For 10 crystals of space group I-4 we collect here the effective hole mass and band gap, obtained from calculations with GLLB-SC in GPAW. Before these calculations, all structures were relaxed with PBEsol. The mean atomic mass is included for reference. It comes from the formula, not from the calculations.

```
crystal     hole mass (mₑ)  mean atomic mass (u)  band gap (eV)
AlInCu2Se4            0.28                 73.10           1.37
CdHgSnS4              0.41                 79.99           2.09
GeSnSe4               0.44                 84.54           2.29
CdGePbTe4             0.55                128.95           0.57
MgGa2GeN4             0.61                 36.55           3.45
TiZnCdSe4             0.82                 77.36           1.55
HfGe5N8               1.15                 46.69           2.72
HfTiS4                2.07                 59.10           3.01
ZrTiS4                2.08                 44.56           2.84
LiH2N                 6.32                  5.74           6.38
```

There is a general tendency for the effective hole mass to be larger where the band gap is larger. A counterexample is provided by CdHgSnS4 and CdGePbTe4. With a band gap of 2.09 eV, CdHgSnS4 lies above CdGePbTe4 at 0.57 eV, but its effective hole mass, at 0.41 mₑ, is smaller than the 0.55 mₑ found for CdGePbTe4. Likewise, GeSnSe4 and TiZnCdSe4 do not follow the general pattern: the band gap is larger for GeSnSe4 (2.29 eV) than for TiZnCdSe4 (1.55 eV), while the effective hole mass is smaller for GeSnSe4 (0.44 mₑ) than for TiZnCdSe4 (0.82 mₑ). The effective hole mass spans a range from 0.28 mₑ for AlInCu2Se4 to 6.32 mₑ for LiH2N. The 3 crystals that contain nitrogen have a mean effective hole mass of 2.69 mₑ, the others one of 0.95 mₑ.